### Table of volume per atom and density of states near the Fermi level for crystals that contain niobium

This table covers 14 crystals that contain niobium. Its columns give the volume per atom and density of states near the Fermi level. The numbers come from PBEsol calculations run in VASP.

| crystal | volume per atom (Å³) | DOS within 0.2 eV of the Fermi level (states/eV per atom) |
|---|---|---|
| Ta4NbN5 (Amm2) | 10.7 | 0.05 |
| Li2NbAgO4 (P-6m2) | 12.7 | 0.19 |
| HfTaNbC3 (Imm2) | 11.3 | 0.29 |
| NbCr2N3 (Immm) | 9.2 | 0.34 |
| TaNbWP3 (Cm) | 15.1 | 0.36 |
| ZrNbWC3 (P3m1) | 11.2 | 0.36 |
| Zr2TiNbN4 (Pmmm) | 10.9 | 0.39 |
| TaNb3V2C3 (Cm) | 12.7 | 0.40 |
| TaNb3N4 (R-3m) | 10.5 | 0.44 |
| HfNbW2N4 (P3m1) | 10.4 | 0.46 |
| Hf2Nb2VN5 (I4/mmm) | 10.5 | 0.48 |
| BaNbAl2O6 (I-42m) | 10.5 | 0.59 |
| NbVN2 (P4/mmm) | 9.6 | 0.71 |
| NbMo3 (Pm-3n) | 16.2 | 0.77 |

The density of states near the Fermi level does not rise or fall in any clear way with the volume per atom. For these crystals, the two seem unrelated. The table contains 5 crystals that contain tantalum. For these, the mean density of states near the Fermi level comes to 0.31 states/eV per atom. For all others it comes to 0.48 states/eV per atom. Look at Ta4NbN5 and BaNbAl2O6. They nearly share the same volume per atom: 10.7 Å³ against 10.5 Å³. But the density of states near the Fermi level of Ta4NbN5 is 0.05 states/eV per atom, while that of BaNbAl2O6 is 0.59 states/eV per atom.